The table lists the Debye temperature, mean nearest-neighbour distance, elastic constant C33 and elastic constant C44 of 13 crystals of four elements. All values were calculated with PET-OMat-S in UPET 0.3.1.

```
crystal             elastic Debye temperature (K)  mean nearest-neighbour distance (Å)  C33 (GPa)  C44 (GPa)
NbWMoSi6 (I4mm)                             618.2                                 2.63     425.80     164.27
TiTaNb2C2 (P3m1)                            418.9                                 2.18     370.83      53.06
LaFe2BiO6 (R-3)                             372.9                                 2.07     172.41      37.81
ScAl2GaN4 (I-4)                             654.4                                 1.94     223.72     110.69
VW2Si5Ge (I4mm)                             564.1                                 2.59     391.14     164.68
V2MnCoSb2 (R3m)                             365.2                                 2.48     187.39      71.32
Mg5HgTe4Se2 (P3m1)                          179.6                                 2.72      62.26      10.62
ScZrInC (P-6m2)                             380.0                                 2.53     137.95      44.95
Cd3Hg3TeS5 (P3m1)                           175.6                                 2.60      79.69      13.75
B5SbAs3P (R3m)                              631.7                                 2.07     303.68     101.45
Ti4AlCN4 (R3m)                              843.9                                 2.11     470.76     132.53
NiAuSnBi (P3m1)                             188.0                                 2.68     136.54      30.36
Sr2TaFeO6 (P4/mmm)                          528.5                                 2.13     243.70      80.16
```

Crystals with a higher elastic constant C44 mostly have a higher elastic constant C33 as well. The tendency does not hold for ScAl2GaN4 and TiTaNb2C2. The elastic constant C44 of ScAl2GaN4 is 110.69 GPa, that of TiTaNb2C2 is 53.06 GPa. The elastic constant C33 of ScAl2GaN4 is 223.72 GPa, that of TiTaNb2C2 is 370.83 GPa, so it is lower for ScAl2GaN4. Ti4AlCN4 has the highest elastic constant C33, with 470.76 GPa. Mg5HgTe4Se2 has the lowest, with 62.26 GPa.